Lattice parameter a and formation energy across crystals of space group I4_1/a, as calculated

For 13 crystals of space group I4_1/a, the lattice parameter a and formation energy were calculated with PBEsol in VASP, and the table gathers the results.

| crystal | a (Å) | formation energy (eV/atom) |
|---|---|---|
| AgS4Br | 5.9200 | 0.245 |
| In4Ag | 6.1688 | 0.001 |
| AuSn4 | 6.2271 | -0.086 |
| CaMoSe4 | 6.3682 | -0.643 |
| HfSnSe4 | 6.4595 | -0.697 |
| TiNbS4 | 5.9871 | -0.918 |
| ZnNi2O4 | 5.7797 | -1.059 |
| Li4NF | 4.8364 | -1.252 |
| CaMn2O4 | 5.8152 | -2.110 |
| TiSnO4 | 4.9136 | -2.340 |
| BaMoO4 | 5.5763 | -2.638 |
| SrWO4 | 5.4186 | -2.708 |
| LiLuF4 | 5.1223 | -3.725 |

A larger lattice parameter a generally goes with a higher formation energy here, although individual crystals may not follow it. One pair that goes against it is HfSnSe4 and AgS4Br. Although HfSnSe4 has the larger lattice parameter a, 6.4595 Å compared with 5.9200 Å, its formation energy of -0.697 eV/atom is lower than the 0.245 eV/atom of AgS4Br.